For 10 point defects in crystals that contain tungsten I calculated the distance to the site's neighbours and maximum atomic spin moment with PBEsol, using the unnamed plane-wave code, and collected the results below.

```
crystal,crystal structure,defect,mean distance to neighbours (Å),max. spin moment of an atom (μB)
Cu2WP2Cl2,–,"Ta-doped, sheet, cell of 28 atoms",2.3254,0.1
WMo,C2/m,"Mn-doped, cell of 24 atoms",2.7031,2.0
WSeS,–,"N-doped, sheet, cell of 36 atoms",1.9989,0.2
WSi2,I4/mmm,25% Fe,2.6138,2.4
Zr2W2C3,R3m,"Fe-doped, cell of 28 atoms",2.0176,1.8
W7Mo,P-4m2,7.14% Mn,2.7600,1.2
Ti3Al8W,Amm2,"Mn-doped, cell of 36 atoms",2.7662,2.7
ReW6,C2/m,"Mn-doped, cell of 28 atoms",2.7050,2.4
AlWO4,C2/m,"B-doped, cell of 36 atoms",2.0473,0.2
ThWB4,Cmmm,"Mn-doped, cell of 24 atoms",2.3882,0.7
```

On the whole, maximum atomic spin moment goes up with distance to the site's neighbours: where the distance to the site's neighbours is larger, the maximum atomic spin moment tends to be larger too. This does not hold for W7Mo with 7.14% Mn and WSi2 with 25% Fe, though: the distance to the site's neighbours of W7Mo with 7.14% Mn is larger (2.7600 Å compared with 2.6138 Å), yet its maximum atomic spin moment is smaller than that of WSi2 with 25% Fe (1.2 μB compared with 2.4 μB).

Ta-doped Cu2WP2Cl2 and Fe-doped Zr2W2C3 are another exception: Ta-doped Cu2WP2Cl2 has the larger distance to the site's neighbours (2.3254 Å against 2.0176 Å), yet its maximum atomic spin moment is smaller (0.1 μB against 1.8 μB). With distance to the site's neighbours values of 2.0176 Å and 2.0473 Å, Fe-doped Zr2W2C3 and B-doped AlWO4 are almost level. Their maximum atomic spin moment is not, at 1.8 μB for Fe-doped Zr2W2C3 and 0.2 μB for B-doped AlWO4.